**Table of bulk modulus and shear modulus for crystals of space group P-43m**

Each row of the table is one of 15 crystals of space group P-43m. The columns give the bulk modulus and shear modulus. All entries were obtained with PBEsol in the unnamed plane-wave code.

```json
[
  {"crystal": "Na3VTe4", "bulk modulus (GPa)": 6.0, "shear modulus (GPa)": 1.45},
  {"crystal": "Zr3TiNi4Ge4", "bulk modulus (GPa)": 153.4, "shear modulus (GPa)": 86.91},
  {"crystal": "In7Au4Sb", "bulk modulus (GPa)": 71.1, "shear modulus (GPa)": 18.13},
  {"crystal": "Ti4Co4SbAs3", "bulk modulus (GPa)": 172.5, "shear modulus (GPa)": 92.54},
  {"crystal": "Ti4NiPt3Ge4", "bulk modulus (GPa)": 164.8, "shear modulus (GPa)": 69.87},
  {"crystal": "LuY3Ni4Sb4", "bulk modulus (GPa)": 103.0, "shear modulus (GPa)": 63.74},
  {"crystal": "Be4Te3O", "bulk modulus (GPa)": 77.8, "shear modulus (GPa)": 46.62},
  {"crystal": "Al4Sb3As", "bulk modulus (GPa)": 57.4, "shear modulus (GPa)": 31.01},
  {"crystal": "Ga4SbAs3", "bulk modulus (GPa)": 63.2, "shear modulus (GPa)": 38.41},
  {"crystal": "Li3NbS4", "bulk modulus (GPa)": 11.4, "shear modulus (GPa)": 6.49},
  {"crystal": "V4Fe4BiAs3", "bulk modulus (GPa)": 191.9, "shear modulus (GPa)": 75.28},
  {"crystal": "Si5Sn3", "bulk modulus (GPa)": 68.2, "shear modulus (GPa)": 41.79},
  {"crystal": "V4Fe4Bi3As", "bulk modulus (GPa)": 166.4, "shear modulus (GPa)": 22.54},
  {"crystal": "V4Fe4BiSb3", "bulk modulus (GPa)": 173.0, "shear modulus (GPa)": 54.66},
  {"crystal": "In3BN4", "bulk modulus (GPa)": 172.9, "shear modulus (GPa)": 79.84}
]
```

Where the shear modulus is higher, the bulk modulus is mostly higher too. Zr3TiNi4Ge4 does not fit this pattern when set beside V4Fe4BiSb3. Its shear modulus is higher, 86.91 GPa against 54.66 GPa. Its bulk modulus is lower, 153.4 GPa against 173.0 GPa. A further counterexample is Be4Te3O compared with V4Fe4Bi3As. The shear modulus of Be4Te3O is 46.62 GPa. The shear modulus of V4Fe4Bi3As is 22.54 GPa. Even so, the bulk modulus of Be4Te3O is lower: 77.8 GPa for Be4Te3O against 166.4 GPa for V4Fe4Bi3As. Taken together, the 3 crystals that contain bismuth average 177.1 GPa in bulk modulus. The remaining crystals average 93.5 GPa.